We calculated the net spin moment per atom, formation energy and volume per atom of 11 crystals of space group P-6 with PBE+U in VASP. The results are collected in the table below. The mean atomic mass follows from the chemical formula alone, so it is not a calculated result.

```
crystal	net moment per atom (μB)	formation energy (eV/atom)	mean atomic mass (u)	volume per atom (Å³)
Gd3Ga3CoPd2	2.429	-0.69	106	19.72
Eu2Ag12As7	0.662	-0.15	101	20.56
Eu2Co12Si7	0.541	-0.43	58	12.88
Gd2Mn12As3P4	0.512	-0.54	63	13.76
Ba6EuCl2F12	0.333	-4.03	61	19.57
Eu2Mn9Ru3As7	0.171	-0.27	77	15.00
GdZrCo12P7	0.076	-0.80	56	11.85
Eu2Ni12As4P3	0.004	-0.54	67	13.65
Gd2Ni12As4P3	0.001	-0.62	67	13.36
BaCa2V6O12	0.000	-2.76	34	11.64
BaCa2Co6O12	0.000	-1.81	36	11.11
```

When the crystals are compared by net spin moment per atom, those with a larger net spin moment per atom mostly also have a larger volume per atom. The tendency does not hold for Eu2Co12Si7 and Eu2Mn9Ru3As7. For Eu2Co12Si7, the net spin moment per atom is 0.541 μB and the volume per atom is 12.88 Å³. For Eu2Mn9Ru3As7, they are 0.171 μB and 15.00 Å³. So Eu2Co12Si7 has the larger net spin moment per atom but the smaller volume per atom.